## Maximum atomic spin moments for a set of crystals that contain vanadium

For 12 crystals that contain vanadium, the maximum atomic spin moments were calculated with r2SCAN+rVV10 using VASP, and the results are collected in the table below. Structural relaxation had been carried out beforehand with rVV10, and the resulting structures were used without further change. The mean atomic mass listed in the table is not a result of the calculations but follows directly from the chemical formula.

| crystal | mean atomic mass (u) | max. spin moment of an atom (μB) |
|---|---|---|
| VWTe2S2 (P3m1) | 92.35 | 1.139 |
| VPt2S6 (C2/m) | 70.38 | 1.282 |
| VMoI6 (P-31m) | 113.54 | 2.355 |
| HfVS4 (P-3m1) | 59.61 | 1.327 |
| VSbS4 (P-6m2) | 50.16 | 1.244 |
| ScVBr6 (P-31m) | 71.92 | 1.945 |
| V3WTe4S4 (P3m1) | 81.28 | 1.263 |
| VSnS4 (C2/m) | 49.65 | 1.226 |
| HfVSe2S2 (P-3m1) | 75.25 | 1.433 |
| VMoBr6 (P-31m) | 78.29 | 2.330 |
| VCrS4 (P-6m2) | 38.53 | 2.364 |
| HfVSe4 (P-3m1) | 90.89 | 1.497 |

The maximum atomic spin moment ranges from 1.139 μB for VWTe2S2 to 2.364 μB for VCrS4. Within this table, the mean atomic mass and the maximum atomic spin moment show no clear relation to each other. The mean maximum atomic spin moment is 1.410 μB for the 8 crystals that contain sulfur and 2.032 μB for those that do not.